**Computed minimum optical phonon frequency, maximum zone-centre phonon frequency without LO shift and volume per atom across crystals that contain sodium**

We report here the minimum optical phonon frequency, maximum zone-centre phonon frequency without LO shift and volume per atom of 20 crystals that contain sodium. Each value comes from a MACE-MPA-0 calculation run in MACE 0.3.16.

| crystal | structure | min. optical phonon at Γ (cm⁻¹) | max. phonon at Γ, no LO shift (cm⁻¹) | volume per atom (Å³) |
|---|---|---|---|---|
| NaLaTi2O6 | Amm2 | 44.3 | 782.0 | 11.987 |
| Na3P | Fm-3m | 99.5 | 204.1 | 21.535 |
| Na3NbH6O7 | R3 | 112.7 | 3187.3 | 10.498 |
| NaAlTeS | Pmm2 | 44.6 | 361.1 | 28.826 |
| Na2ZnGeO4 | Pmm2 | -316.6 | 573.9 | 10.986 |
| Na3Sb | Fm-3m | 81.8 | 162.2 | 26.253 |
| NaBi3 | Cu3Au type | 21.6 | 124.0 | 30.560 |
| NaNb2FeO6 | P4/mmm | -168.6 | 666.6 | 12.928 |
| Na4OsSN2 | P4/mmm | 29.8 | 450.1 | 17.175 |
| Na5In3O4 | Cmmm | -94.5 | 387.1 | 17.480 |
| NaLiTa2O6 | Cmmm | -228.1 | 895.7 | 11.967 |
| Na6TeC | P-6m2 | -55.3 | 353.1 | 25.550 |
| NaLiSn4O6 | P-3m1 | -60.1 | 531.5 | 16.794 |
| NaLuTi2O6 | Amm2 | 28.9 | 798.8 | 11.913 |
| NaTi2PC | P4mm | 94.5 | 459.2 | 19.335 |
| Na2ReMoO6 | R-3 | 48.3 | 638.3 | 12.039 |
| NaCa2Sb3O10 | P4/mmm | -103.3 | 854.0 | 14.486 |
| NaAuO2 | C2/m | 86.2 | 538.5 | 14.277 |
| NaLiTaNbO6 | C2 | 51.3 | 735.3 | 13.543 |
| NaMg | Pmmn | 63.0 | 188.7 | 28.001 |

The volume per atom ranges from 10.498 Å³ for Na3NbH6O7 to 30.560 Å³ for NaBi3. There is a general tendency for the maximum zone-centre phonon frequency without LO shift to be lower in crystals whose volume per atom is larger.

An exception is found in NaCa2Sb3O10 and Na2ZnGeO4. The volume per atom is 14.486 Å³ for NaCa2Sb3O10 and 10.986 Å³ for Na2ZnGeO4, so NaCa2Sb3O10 has the larger volume per atom, while its maximum zone-centre phonon frequency without LO shift, 854.0 cm⁻¹, is higher than that of Na2ZnGeO4, 573.9 cm⁻¹. If the table is split into the 12 crystals that contain oxygen and the remainder, the mean volume per atom is 13.242 Å³ in the first group and 24.654 Å³ in the second. Negative entries in the phonon table are how imaginary frequencies are listed. Any such entry means that the structure, as given, is not stable.